The table below lists the change in volume per atom and distance to the site's neighbours of 13 point defects in crystals that contain aluminium, all calculated with SevenNet-0 in SevenNet.

| crystal | crystal structure | defect | change in volume (%) | mean distance to neighbours (Å) |
|---|---|---|---|---|
| AlGa5N6 | P3m1 | Ge-doped, cell of 48 atoms | 0.399 | 1.9300 |
| NbAlO4 | Cmmm | N-doped, cell of 24 atoms | 0.769 | 1.9763 |
| Al2B3As5 | R3m | S-doped, cell of 30 atoms | 0.162 | 2.2345 |
| ScAlN2 | Cm | Pb-doped, cell of 36 atoms | 3.503 | 2.3286 |
| Al2Ga3P4N | R3m | 25% S | 0.887 | 2.5096 |
| Al2GaInAsP3 | Cm | Mg-doped, cell of 48 atoms | 0.822 | 2.5194 |
| Al2Pt | antifluorite | Ir-doped, cell of 24 atoms | −0.009 | 2.5510 |
| Al4CuRh | I422 | Mn-doped, cell of 24 atoms | 0.148 | 2.5543 |
| Al2Se3 | R3 | Sb-doped, cell of 40 atoms | 1.912 | 2.7218 |
| InAlSb2 | Cm | 25% Hf | −0.143 | 2.8045 |
| AlCu | C2/m | 6.67% Sn | 2.262 | 2.8255 |
| Al3Cu4Ag3 | P3m1 | 25% Pt | 2.150 | 2.8300 |
| AlCuTe2 | P3m1 | 5.56% Cl | 0.581 | 2.9130 |

Knowing the distance to the site's neighbours of a crystal in this table tells us little about its change in volume per atom. Of the crystals listed, 4 contain copper. Their mean distance to the site's neighbours is 2.7807 Å, against 2.3973 Å for the others.